**Comparing mean nearest-neighbour distance and density across crystals that contain aluminium**

We calculated the mean nearest-neighbour distance and density of 14 crystals that contain aluminium with PBE. The calculations were run in CP2K 2026.2. The results are in the table. The column with the mean atomic mass needs no calculation. The formula is enough to find it.

```
crystal             mean nearest-neighbour distance (Å)  mean atomic mass (u)  density (g/cm³)
AlGa3InSb4As (Cm)                                2.6454                  91.3              5.0
Ti3AlNi4 (Im-3m)                                 2.5849                  50.7              6.3
Al8NiCuW2 (P4/mmm)                               2.5712                  58.8              5.5
Al2In4As3P3 (Pmm2)                               2.5289                  69.2              4.4
Al6Sb3AsP2 (Cm)                                  2.4822                  55.3              3.6
LaAl2B (P6_222)                                  2.4414                  50.9              4.5
MgZnAl4S8 (F-43m)                                2.4088                  32.4              2.9
Nb3Al2W3C4 (P3m1)                                2.2694                  77.7             10.0
YSc2AlN4 (P2/m)                                  2.2313                  32.7              4.6
AlIn3SbN3 (Pmm2)                                 2.1625                  66.9              5.9
AlB5As6 (Pm)                                     2.1150                  44.2              4.7
AlGa3P2N2 (P3m1)                                 2.0927                  40.8              4.3
ScAlN2 (P3m1)                                    1.9521                  25.0              3.3
NaAlO2 (P4_12_12)                                1.9116                  20.5              2.6
```

Crystals with a higher mean atomic mass mostly have a larger mean nearest-neighbour distance as well. This is a trend, not a strict rule. Compare Nb3Al2W3C4 with Ti3AlNi4. The mean atomic mass is higher for Nb3Al2W3C4 (77.7 u) than for Ti3AlNi4 (50.7 u). But the mean nearest-neighbour distance of Nb3Al2W3C4 (2.2694 Å) is smaller than that of Ti3AlNi4 (2.5849 Å). The largest mean nearest-neighbour distance belongs to AlGa3InSb4As, with 2.6454 Å. The smallest mean nearest-neighbour distance belongs to NaAlO2, with 1.9116 Å.

Some of these crystals exist only on paper. The calculations do not show whether all of them can be made.